The table lists band gap, effective electron mass and effective hole mass for 7 crystals of three elements, calculated with PBEsol in SIESTA 5.4.2. Structural relaxation was carried out in advance with PBE, and the values were calculated for those structures. The mean atomic mass in the table comes from the formula of each crystal rather than from the calculations.

| crystal | structure | mean atomic mass (u) | band gap (eV) | electron mass (mₑ) | hole mass (mₑ) |
|---|---|---|---|---|---|
| Si5GeC6 | P3m1 | 23.8 | 1.6 | 0.43 | 0.61 |
| ZrSiC2 | R3m | 35.8 | 0.9 | 0.48 | 0.77 |
| AlGa4P5 | I-4 | 46.1 | 1.6 | 0.32 | 0.23 |
| NaReS4 | I4_1/amd | 56.2 | 0.4 | 0.65 | 0.64 |
| Zr3HfS8 | I-42m | 59.1 | 0.8 | 0.24 | 0.42 |
| AlGa4As5 | I-4 | 68.0 | 0.6 | 0.03 | 0.09 |
| ZnCdTe2 | Pmm2 | 108.2 | 0.8 | 0.06 | 0.15 |

On the whole, mean atomic mass and band gap move in opposite directions here: where the mean atomic mass is higher, the band gap is mostly smaller. The comparison of ZnCdTe2 with NaReS4 runs against the tendency: the mean atomic mass of ZnCdTe2 is higher (108.2 u against 56.2 u), whereas its band gap is larger (0.8 eV against 0.4 eV).

The band gaps obtained with PBEsol are usually somewhat smaller than the measured ones.